Calculated band gap, electron affinity and ionisation energy of films with (11-20) faces

For 12 films with (11-20) faces, band gap, electron affinity and ionisation energy were calculated with r2SCAN using the unnamed code. The results are given below. Structures used here come from an earlier relaxation with PBEsol.

```json
[
  {"crystal": "LaLuY2O6(11-20)", "crystal structure": "P3m1", "film": "5.5 Å", "band gap (eV)": 3.04, "electron affinity (eV)": 1.12, "ionisation energy (eV)": 4.16},
  {"crystal": "ZnS(11-20)", "crystal structure": "R3m", "film": "3.8 Å", "band gap (eV)": 3.47, "electron affinity (eV)": 2.90, "ionisation energy (eV)": 6.37},
  {"crystal": "MgZn2CdS4(11-20)", "crystal structure": "P3m1", "film": "3.9 Å", "band gap (eV)": 3.37, "electron affinity (eV)": 3.17, "ionisation energy (eV)": 6.54},
  {"crystal": "Zn2Cd2TeS3(11-20)", "crystal structure": "P3m1", "film": "4.0 Å", "band gap (eV)": 3.07, "electron affinity (eV)": 3.17, "ionisation energy (eV)": 6.24},
  {"crystal": "RbCd4As3(11-20)", "crystal structure": "R-3m", "film": "8.9 Å", "band gap (eV)": 0.42, "electron affinity (eV)": 3.84, "ionisation energy (eV)": 4.26},
  {"crystal": "GaInSbAs(11-20)", "crystal structure": "P3m1", "film": "10.7 Å", "band gap (eV)": 1.14, "electron affinity (eV)": 3.87, "ionisation energy (eV)": 5.01},
  {"crystal": "GaIn2Sb3(11-20)", "crystal structure": "P3m1", "film": "9.0 Å", "band gap (eV)": 0.90, "electron affinity (eV)": 3.87, "ionisation energy (eV)": 4.77},
  {"crystal": "In2AsP(11-20)", "crystal structure": "R3m", "film": "8.5 Å", "band gap (eV)": 1.42, "electron affinity (eV)": 3.88, "ionisation energy (eV)": 5.30},
  {"crystal": "AlInSbP(11-20)", "crystal structure": "R3m", "film": "8.4 Å", "band gap (eV)": 1.14, "electron affinity (eV)": 4.01, "ionisation energy (eV)": 5.14},
  {"crystal": "Sn(11-20)", "crystal structure": "R-3", "film": "12.7 Å, H-capped", "band gap (eV)": 0.27, "electron affinity (eV)": 4.20, "ionisation energy (eV)": 4.47},
  {"crystal": "Cd4As2S(11-20)", "crystal structure": "P3m1", "film": "11.1 Å", "band gap (eV)": 0.77, "electron affinity (eV)": 4.32, "ionisation energy (eV)": 5.09},
  {"crystal": "GaIn3N4(11-20)", "crystal structure": "R3m", "film": "5.2 Å", "band gap (eV)": 0.75, "electron affinity (eV)": 4.51, "ionisation energy (eV)": 5.25}
]
```

The largest band gap in the table belongs to ZnS(11-20) (3.47 eV), the smallest to Sn(11-20) (0.27 eV). Crystals with a larger electron affinity tend to have a smaller band gap. Compared with RbCd4As3(11-20), AlInSbP(11-20) has a larger electron affinity (4.01 eV against 3.84 eV) but a larger band gap (1.14 eV against 0.42 eV), contrary to the tendency.